# Crystals that contain gallium: band gap, effective hole mass and mean nearest-neighbour distance

The following table contains the band gap, effective hole mass and mean nearest-neighbour distance of 11 crystals that contain gallium. All values are calculated, using revTPSS in VASP.

| crystal | structure | band gap (eV) | hole mass (mₑ) | mean nearest-neighbour distance (Å) |
|---|---|---|---|---|
| Ga4InAs5 | I-4 | 0.415 | 0.07 | 2.476 |
| GaInP2 | P-4m2 | 1.010 | 0.17 | 2.427 |
| Ga3InSbP3 | Cm | 0.529 | 0.14 | 2.412 |
| GaP | zinc blende | 1.556 | 0.21 | 2.362 |
| Ga2CuPS2 | I-4m2 | 0.523 | 0.33 | 2.315 |
| Sc2GaN3 | I4/mmm | 0.446 | 0.34 | 2.167 |
| YAlGaN3 | Imm2 | 1.448 | 0.41 | 2.091 |
| ScAlGa2O6 | R3 | 3.670 | 2.05 | 1.934 |
| GaAlN2 | P3m1 | 2.574 | 0.59 | 1.915 |
| GaAl3N4 | P-43m | 3.326 | 0.99 | 1.905 |
| Al2GaBN4 | I-42m | 2.998 | 0.58 | 1.727 |

A larger effective hole mass generally goes together with a larger band gap in this table. The tendency does not hold for Sc2GaN3 and GaInP2. Although the effective hole mass of Sc2GaN3 is larger (0.34 mₑ, compared with 0.17 mₑ), its band gap of 0.446 eV is smaller than the 1.010 eV of GaInP2. The 5 crystals that contain aluminium have a mean band gap of 2.803 eV, the remaining ones a mean of 0.747 eV. The largest band gap in the table belongs to ScAlGa2O6, at 3.670 eV. The smallest belongs to Ga4InAs5, at 0.415 eV.